**Comparing minimum direct gap and effective electron mass in crystals that contain calcium**

We calculated the minimum direct gap and effective electron mass of 6 crystals that contain calcium with HLE17, using VASP. The results are shown in the table below. The crystal structures used here were relaxed beforehand with a different method, r2SCAN. The column with the mean atomic mass is different from the others, because it depends only on the formula and not on any calculation.

| crystal | structure | mean atomic mass (u) | minimum direct gap (eV) | electron mass (mₑ) |
|---|---|---|---|---|
| Ca2MgS3 | P-3m1 | 33 | 4.056 | 0.58 |
| Ca6GeO8 | Fm-3m | 29 | 3.911 | 0.54 |
| Sr2CaSe3 | P-3m1 | 75 | 3.646 | 0.48 |
| Ca2MgSe3 | P-3m1 | 57 | 3.563 | 0.56 |
| Sr2CaTe3 | P-3m1 | 100 | 3.215 | 0.45 |
| Ca2MgTe3 | P-3m1 | 81 | 3.015 | 0.53 |

Of all the crystals in the table, Ca2MgS3 has the largest minimum direct gap, at 4.056 eV, and Ca2MgTe3 has the smallest minimum direct gap, at 3.015 eV. Comparing any two crystals in the table, the one with the higher mean atomic mass will usually have the smaller minimum direct gap. This is a general pattern rather than a rule without exceptions. Ca2MgS3 does not follow this pattern. Its mean atomic mass of 33 u is higher than the 29 u of Ca6GeO8, yet its minimum direct gap, 4.056 eV, is larger than that of Ca6GeO8 (3.911 eV). A simple series shows a clear trend. In Ca2MgS3 4.056 eV, Ca2MgSe3 3.563 eV, Ca2MgTe3 3.015 eV, one element is replaced by the next one down its group, and each replacement lowers the minimum direct gap.